**Calculated density, maximum zone-centre phonon frequency without LO shift and formation energy for crystals that contain lead**

The table below lists the density, maximum zone-centre phonon frequency without LO shift and formation energy of 7 crystals that contain lead. All values were calculated with r2SCAN+rVV10 in VASP 6.6.1.

| crystal | density (g/cm³) | max. phonon at Γ, no LO shift (cm⁻¹) | formation energy (eV/atom) |
|---|---|---|---|
| ScPbPBr2 (P-6m2) | 4.032 | 394.07 | −0.844 |
| AlPbTe3 (P-31m) | 6.478 | 248.78 | −0.186 |
| GePbC2 (P-6m2) | 7.133 | 787.69 | 1.592 |
| Ba2TiPbO6 (P4/mmm) | 7.372 | 725.14 | −2.757 |
| GePb (zinc blende) | 7.390 | 187.02 | 0.257 |
| PbTe (rock salt) | 8.131 | 41.37 | −0.507 |
| PbSe (Cmcm) | 8.323 | 143.13 | −0.657 |

The highest maximum zone-centre phonon frequency without LO shift in the table was found for GePbC2, at 787.69 cm⁻¹, while the lowest maximum zone-centre phonon frequency without LO shift was that of PbTe, at 41.37 cm⁻¹. When the crystals were compared, those with a higher maximum zone-centre phonon frequency without LO shift mostly had a lower density. This did not hold for GePbC2 and ScPbPBr2. The maximum zone-centre phonon frequency without LO shift of GePbC2 was higher, 787.69 cm⁻¹ against 394.07 cm⁻¹, yet its density was higher, 7.133 g/cm³ against 4.032 g/cm³.